The table reports minimum direct gaps for 10 crystals of three elements. These values were not measured but calculated, with r2SCAN in VASP 6.6.1. The crystal structures had previously been relaxed with PBEsol. The column of mean atomic masses is given by the formula of each crystal rather than by the calculations.

| crystal | minimum direct gap (eV) | mean atomic mass (u) |
|---|---|---|
| HfZnO3 (R3c) | 4.26 | 58.4 |
| Pb3TeSe2 (I4/mmm) | 0.50 | 151.2 |
| Mg5Cd3S8 (P222) | 2.98 | 44.7 |
| InBO3 (R-3c) | 4.04 | 34.7 |
| Li6CdCl8 (Fm-3m) | 4.97 | 29.2 |
| Zr3GeO8 (R-3m) | 2.78 | 39.5 |
| In2BP3 (I-4m2) | 0.54 | 55.6 |
| AlNO4 (P2_1) | 6.36 | 17.5 |
| Pb8Te7S (Pmmm) | 0.69 | 161.4 |
| Zr2GeO6 (C222) | 5.21 | 39.0 |

An inverse relation between minimum direct gap and mean atomic mass is seen: the crystals with a larger minimum direct gap mostly show a lower mean atomic mass. An exception to this tendency is provided by HfZnO3 and Zr3GeO8: HfZnO3 has the larger minimum direct gap of the two (4.26 eV against 2.78 eV), yet its mean atomic mass (58.4 u) is higher than that of Zr3GeO8 (39.5 u). For the remaining crystals the mean minimum direct gap is 1.94 eV, whereas for the 5 crystals that contain oxygen it is 4.53 eV.